**Calculated mean nearest-neighbour distance and density of crystals of space group R3m**

We begin with a table of 10 crystals of space group R3m, giving the mean nearest-neighbour distance and density of each as calculated with rigid-ion Morse in the program LAMMPS 22 Jul 2025.

```json
[
  {"crystal": "TiSi3O8", "mean nearest-neighbour distance (Å)": 1.619, "density (g/cm³)": 1.95},
  {"crystal": "ZrSi3O8", "mean nearest-neighbour distance (Å)": 1.638, "density (g/cm³)": 2.05},
  {"crystal": "Ti3GeO8", "mean nearest-neighbour distance (Å)": 1.754, "density (g/cm³)": 2.10},
  {"crystal": "ZnSiO3", "mean nearest-neighbour distance (Å)": 1.777, "density (g/cm³)": 5.01},
  {"crystal": "TiZnNi3SiO8", "mean nearest-neighbour distance (Å)": 1.809, "density (g/cm³)": 5.26},
  {"crystal": "Sr3CaAl6O13", "mean nearest-neighbour distance (Å)": 1.873, "density (g/cm³)": 3.09},
  {"crystal": "ScAlO3", "mean nearest-neighbour distance (Å)": 1.921, "density (g/cm³)": 3.87},
  {"crystal": "ZnFe4NiO8", "mean nearest-neighbour distance (Å)": 1.923, "density (g/cm³)": 5.59},
  {"crystal": "MgZn7O8", "mean nearest-neighbour distance (Å)": 1.964, "density (g/cm³)": 5.41},
  {"crystal": "Mg3ZnO4", "mean nearest-neighbour distance (Å)": 2.110, "density (g/cm³)": 4.43}
]
```

Of all the crystals listed, Mg3ZnO4 has the largest mean nearest-neighbour distance (2.110 Å) and TiSi3O8 the smallest (1.619 Å). As a general tendency, where the mean nearest-neighbour distance is larger, the density is higher too. Compare Sr3CaAl6O13 with ZnSiO3. The mean nearest-neighbour distance of Sr3CaAl6O13 is larger (1.873 Å against 1.777 Å), while its density is lower (3.09 g/cm³ against 5.01 g/cm³). ScAlO3 and ZnFe4NiO8 have almost the same mean nearest-neighbour distance, 1.921 Å and 1.923 Å, but clearly different densities: 3.87 g/cm³ and 5.59 g/cm³.